## Formation energy, lattice parameter a and band gap of crystals of space group P6_3mc that contain carbon

For 9 crystals of space group P6_3mc that contain carbon, the table gives formation energy, lattice parameter a and band gap. The values come from LDA calculations run in SIESTA 5.4.2.

```
crystal  formation energy (eV/atom)   a (Å)  band gap (eV)
TiTaAlC                     −0.7416  3.0270            0.0
NbSiC2                       0.1295  3.1719            0.0
TaAlMoC                     −0.4109  3.0281            0.0
HfSi2C3                     −0.0914  3.1933            0.9
HfSiC2                      −0.0740  3.3263            1.0
TiSi2C3                     −0.1442  3.1286            1.1
TiSiC2                      −0.0903  3.1578            1.1
CuTeCN                       0.4917  4.2457            1.5
CuCSN                        0.1350  3.7045            1.7
```

Lattice parameter a ranges from 3.0270 Å for TiTaAlC up to 4.2457 Å for CuTeCN. Crystals with a larger lattice parameter a mostly have a higher formation energy as well. The trend does not hold for HfSi2C3 and NbSiC2. Although the lattice parameter a of HfSi2C3 is larger (3.1933 Å versus 3.1719 Å), its formation energy is lower (−0.0914 eV/atom versus 0.1295 eV/atom).